Electron affinity and ionisation energy across films with (001) faces, as calculated

The table below lists the electron affinity and ionisation energy of 11 films with (001) faces, all calculated with PBE in CP2K 2026.2. The atomic positions and cell shapes were taken from PBEsol relaxations done beforehand.

| crystal | crystal structure | film | electron affinity (eV) | ionisation energy (eV) |
|---|---|---|---|---|
| TiO2(001) | P2_1/c | 9.9 Å | 5.0 | 7.74 |
| Al2O3(001) | C2/m | 21.9 Å | 3.9 | 6.78 |
| YGaO3(001) | C2/m | 12.0 Å | 4.7 | 6.57 |
| RbLiF2(001) | C2/c | 11.6 Å | 0.8 | 6.00 |
| RbCl(001) | rock salt | 16.4 Å | 1.1 | 5.97 |
| PbI2(001) | rutile | 11.8 Å | 4.0 | 5.87 |
| Si(001) | diamond | 16.3 Å, H-capped | 3.9 | 4.88 |
| IrAs2(001) | P2_1/c | 5.7 Å | 4.8 | 4.78 |
| OsSe2(001) | Pa-3 | 8.9 Å | 4.4 | 4.72 |
| InSb(001) | Pa-3 | 11.9 Å | 4.2 | 4.27 |
| LiMgN(001) | Pnma | 7.5 Å | 2.5 | 2.72 |

There is no obvious trend linking electron affinity to ionisation energy among these crystals.